# Crystals that contain tin: elastic constant C12 and formation energy

This update covers 8 crystals that contain tin, with the elastic constant C12 and formation energy of each calculated with LDA in GPAW.

| crystal | C12 (GPa) | formation energy (eV/atom) |
|---|---|---|
| Zn3Sn (Cu3Au type) | 59 | 0.16 |
| Si5Sn3 (P-4m2) | 31 | 0.13 |
| Si2Ge3Sn (I-4m2) | 26 | 0.06 |
| AgAu2Sn (P-6m2) | 112 | −0.01 |
| MgAgSn (half-Heusler) | 58 | −0.23 |
| KSnBi (P6_3mc) | 19 | −0.30 |
| SnS (rock salt) | 15 | −0.53 |
| SnO2 (rutile) | 181 | −2.04 |

Put side by side, the elastic constant C12 and formation energy values show no clear pattern. Zn3Sn comes out on top for formation energy with 0.16 eV/atom, while SnO2 sits at the bottom with −2.04 eV/atom.